**Density and lattice parameter a of crystals of space group I-42m that contain selenium**

For 14 crystals of space group I-42m that contain selenium I give here the density and lattice parameter a. The values come from my own calculations with PET-OMAD-S, run in UPET 0.3.1. Of the quantities listed, only the mean atomic mass is not a calculated value, because it is given by the formula.

```
crystal,density (g/cm³),mean atomic mass (u),a (Å)
ZnAl2Se4,4.4,62.18,5.4093
VCu3Se4,5.7,69.68,5.4690
Cu3SbSe4,5.9,78.54,5.6266
ScZn2CuSe4,5.0,69.39,5.6411
Zn4TeSe2S,5.3,72.39,5.6807
Cu2HgSnSe4,6.6,95.28,5.8092
Zn2InAgSe4,5.6,83.67,5.8200
MgAg2SnSe4,5.2,84.33,5.9397
AlCd2AgSe4,5.4,84.44,5.9985
GaCd2AgSe4,5.7,89.79,6.0053
InCd2AgSe4,5.7,95.42,6.0828
TlCd2AgSe4,6.3,106.62,6.1103
HfSn3Se8,6.5,97.20,6.3576
ZnTl2GeSe4,7.1,107.83,7.9318
```

On the whole, the mean atomic mass is higher where the lattice parameter a is larger. MgAg2SnSe4 has a larger lattice parameter a than Cu2HgSnSe4 (5.9397 Å against 5.8092 Å), yet its mean atomic mass is lower: 84.33 u against 95.28 u.